## Crystals that contain sulfur and their calculated band gaps

Calculations with HSE06 in PySCF 2.15.1 give the band gaps for the 7 crystals that contain sulfur in the table below. The crystal structures used here had been relaxed beforehand with LDA. The mean atomic mass is not a result of the calculations. It follows directly from the formula of each crystal.

| crystal | band gap (eV) | mean atomic mass (u) |
|---|---|---|
| AgAuS (Cmcm) | 0.845 | 112 |
| Cd3TeS2 (P3m1) | 0.569 | 88 |
| In2Cu2Se3S (C2) | 0.581 | 78 |
| SnS2 (I-42d) | 2.638 | 61 |
| CdZnS2 (P-4m2) | 2.369 | 60 |
| GeS2 (I-42d) | 3.279 | 46 |
| SiS2 (I-42d) | 3.732 | 31 |

Crystals with a larger band gap mostly have a lower mean atomic mass. AgAuS and Cd3TeS2 go against the tendency. Although the band gap of AgAuS is larger (0.845 eV versus 0.569 eV), its mean atomic mass is higher than that of Cd3TeS2 (112 u versus 88 u).